**Distance to the site's neighbours and change in volume per atom of point defects in crystals that contain tin**

We calculate the distance to the site's neighbours and change in volume per atom of 6 point defects in crystals that contain tin with r2SCAN, using the unnamed plane-wave code, and collect the results in the table below.

| crystal | crystal structure | defect | mean distance to neighbours (Å) | change in volume (%) |
|---|---|---|---|---|
| CuSn | NiAs type | Ag-doped, cell of 32 atoms | 2.7543 | 1.6 |
| Si4GeSn3 | P2 | Sb-doped, cell of 32 atoms | 2.7092 | 0.0 |
| Cu2AgSn | Pmn2_1 | In-doped, cell of 32 atoms | 2.8175 | -0.3 |
| SnPb4Te2S3 | Fmm2 | Sb-doped, cell of 30 atoms | 3.1322 | 2.5 |
| SnSe | rock salt | 6.25% Bi | 3.0111 | 0.4 |
| CaLiSn | P-6m2 | Ni-doped, cell of 36 atoms | 2.6757 | -1.1 |

The distance to the site's neighbours and the change in volume per atom follow a common tendency, with a larger distance to the site's neighbours generally going with a larger change in volume per atom. Compared with Ag-doped CuSn, In-doped Cu2AgSn has a larger distance to the site's neighbours (2.8175 Å against 2.7543 Å) but a smaller change in volume per atom (-0.3 % against 1.6 %), contrary to the trend. Sb-doped SnPb4Te2S3 has the largest change in volume per atom in the table (2.5 %), and Ni-doped CaLiSn has the smallest change in volume per atom (-1.1 %).